We calculated the Poisson's ratio, elastic constant C33 and Drude plasma energy of 14 crystals of three elements with r2SCAN, running the calculations in the unnamed code. The table gathers the results.

```
crystal   structure  Poisson's ratio  C33 (GPa)  Drude plasma energy (eV)
Ta2VN3        P-62m           0.2544        700                       2.9
Nb3CN2       I4/mmm           0.2583        580                       8.0
WMoC            R3m           0.3102        545                       6.3
W2SiB         P-6m2           0.3587        502                       4.7
PtRhRu2      I4/mmm           0.2524        480                       8.9
Zr2HfN3       P-3m1           0.2487        438                       8.2
Ta2CuIr      I4/mmm           0.3671        374                       5.7
AlCuPt         P3m1           0.3453        305                       7.1
Ta3GaRu2     P4/mmm           0.3304        280                       4.2
NbAl2Ir      P4/mmm           0.3212        263                       5.5
NiCu2Ag      P4/mmm           0.3544        182                       6.0
KTiS2         P-3m1           0.2479        139                       2.9
InCuAg2       I-4m2           0.3985        113                       8.8
BaAlSi        P-6m2           0.1888         81                       3.4
```

- Plotting Drude plasma energy against elastic constant C33 for these crystals would give no clear trend.
- Averaged over the 3 crystals that contain nitrogen, the elastic constant C33 is 573 GPa, compared with 297 GPa for the remaining crystals.
- The highest elastic constant C33 belongs to Ta2VN3 (700 GPa), the lowest to BaAlSi (81 GPa).